### Table of volume per atom and density of states near the Fermi level for crystals that contain tin

The table contains 18 crystals that contain tin together with their volume per atom and density of states near the Fermi level, which were calculated with r2SCAN+rVV10 in the unnamed code.

\begin{tabular}{lrrr}
\hline
crystal & structure & volume per atom (Å³) & DOS within 0.2 eV of the Fermi level (states/eV per atom) \\
\hline
Sn7C & P-43m & 29.31 & 0.279 \\
Ni4Sn2BiSb & I4/mmm & 18.02 & 0.627 \\
Yb3SnO & Pm-3m & 21.16 & 0.603 \\
TaSnSe4 & P2/m & 25.08 & 0.401 \\
Si3Sn2Pb2C3 & R3m & 18.31 & 0.211 \\
LiPd2Sn & Heusler & 15.38 & 0.372 \\
InCuSn2 & P4/mmm & 22.27 & 0.402 \\
CuAgAuSn & Pmmm & 17.05 & 0.283 \\
PtSnTe4 & P-3m1 & 28.07 & 0.392 \\
SnBiBr & P3m1 & 29.91 & 0.421 \\
CuAgPdSn & Pmmm & 15.98 & 0.338 \\
TaSnSe4 & P-3m1 & 24.19 & 0.350 \\
GeSn4C3 & R3m & 18.60 & 0.140 \\
MnAg2Sn & Heusler & 18.14 & 0.243 \\
NiSnSb & Pmn2\_1 & 20.50 & 0.275 \\
SnSO & P4/nmm & 15.75 & 0.398 \\
AuSnSb & Pmn2\_1 & 25.42 & 0.358 \\
SiGe4Sn2Pb & Pm & 27.14 & 0.058 \\
\hline
\end{tabular}

- The density of states near the Fermi level ranged from 0.058 states/eV per atom for SiGe4Sn2Pb to 0.627 states/eV per atom for Ni4Sn2BiSb.
- Sorting the crystals by volume per atom did not bring them into any recognisable order of density of states near the Fermi level.
- For Ni4Sn2BiSb and MnAg2Sn, the volume per atom was nearly equal, 18.02 Å³ against 18.14 Å³, yet the density of states near the Fermi level differed clearly, 0.627 states/eV per atom against 0.243 states/eV per atom.

Calculations like these said nothing about whether the crystals can all be made. Some of them have never been more than paper structures.